For this exercise we took 11 aluminium-doped crystals and calculated their change in volume per atom and distance to the site's neighbours with rev-vdW-DF2, using VASP. The results are in the table.

<table>
<tr><th>crystal</th><th>crystal structure</th><th>defect</th><th>change in volume (%)</th><th>mean distance to neighbours (Å)</th></tr>
<tr><td>GeSb2Te2Se2</td><td>R3m</td><td>Al-doped, cell of 28 atoms</td><td>-0.8</td><td>2.8538</td></tr>
<tr><td>GeSb2Te4</td><td>R3m</td><td>Al-doped, cell of 28 atoms</td><td>-0.7</td><td>2.7849</td></tr>
<tr><td>Sc2Ge2Te5</td><td>P-3m1</td><td>Al-doped, cell of 36 atoms</td><td>-0.6</td><td>2.9233</td></tr>
<tr><td>CrSiTe3</td><td>R-3</td><td>Al-doped, cell of 30 atoms</td><td>-1.7</td><td>2.5725</td></tr>
<tr><td>VMoS4</td><td>P-6m2</td><td>Al-doped, cell of 24 atoms</td><td>1.6</td><td>2.4078</td></tr>
<tr><td>GeSe2</td><td>CdI2 type</td><td>Al-doped, cell of 27 atoms</td><td>-0.6</td><td>2.5682</td></tr>
<tr><td>ZnPb2O3</td><td>P4mm</td><td>Al-doped, cell of 24 atoms</td><td>-1.0</td><td>1.8683</td></tr>
<tr><td>SnSeS</td><td>P3m1</td><td>Al-doped, cell of 24 atoms</td><td>-4.3</td><td>2.5009</td></tr>
<tr><td>Ga3InSe3S</td><td>P3m1</td><td>Al-doped, cell of 32 atoms</td><td>0.0</td><td>2.4346</td></tr>
<tr><td>MgSnO2</td><td>Pm</td><td>Al-doped, cell of 24 atoms</td><td>-12.6</td><td>1.8783</td></tr>
<tr><td>GeSb2S4</td><td>R3m</td><td>Al-doped, cell of 28 atoms</td><td>1.5</td><td>2.2345</td></tr>
</table>

Looking down the distance to the site's neighbours column, we found the largest value for Al-doped Sc2Ge2Te5 (2.9233 Å) and the smallest for Al-doped ZnPb2O3 (1.8683 Å). We looked for a trend between the change in volume per atom and the distance to the site's neighbours and did not find one in this table.